## Crystals that contain phosphorus: effective electron mass, volume per atom and band gap

The table lists the effective electron mass, volume per atom and band gap of 8 crystals that contain phosphorus, calculated with PBE in VASP.

\begin{tabular}{lrrr}
\hline
crystal & electron mass (mₑ) & volume per atom (Å³) & band gap (eV) \\
\hline
Al2Ga2BP5 (R3m) & 0.22 & 19.054 & 0.77 \\
K3GaP2 (C2/c) & 0.33 & 37.761 & 1.28 \\
Li3PTe4 (I-42m) & 0.73 & 30.006 & 0.79 \\
AlGaSbP (I2\_12\_12\_1) & 0.09 & 25.175 & 0.42 \\
NaZnP2HO7 (P-1) & 0.48 & 11.316 & 4.43 \\
ZnGeAsP (I2\_12\_12\_1) & 0.04 & 21.949 & 0.55 \\
AlInP6O18 (P1) & 0.73 & 13.006 & 4.67 \\
K3Nb2Ag6PS12 (I222) & 0.85 & 24.988 & 1.04 \\
\hline
\end{tabular}

With some exceptions, the crystals with larger band gaps are also those with larger effective electron masses. The tendency does not hold for K3GaP2 and Li3PTe4. The band gap of K3GaP2, 1.28 eV, is larger than that of Li3PTe4, 0.79 eV, but its effective electron mass, 0.33 mₑ, is smaller than the 0.73 mₑ of Li3PTe4.

A further case is given by NaZnP2HO7, whose band gap is 4.43 eV and thus larger than that of K3Nb2Ag6PS12 (1.04 eV). Its effective electron mass, however, is smaller: 0.48 mₑ for NaZnP2HO7 against 0.85 mₑ for K3Nb2Ag6PS12. The effective electron mass is largest for K3Nb2Ag6PS12 (0.85 mₑ) and smallest for ZnGeAsP (0.04 mₑ).

The band gaps given here were calculated with PBE and are therefore usually smaller than measured ones.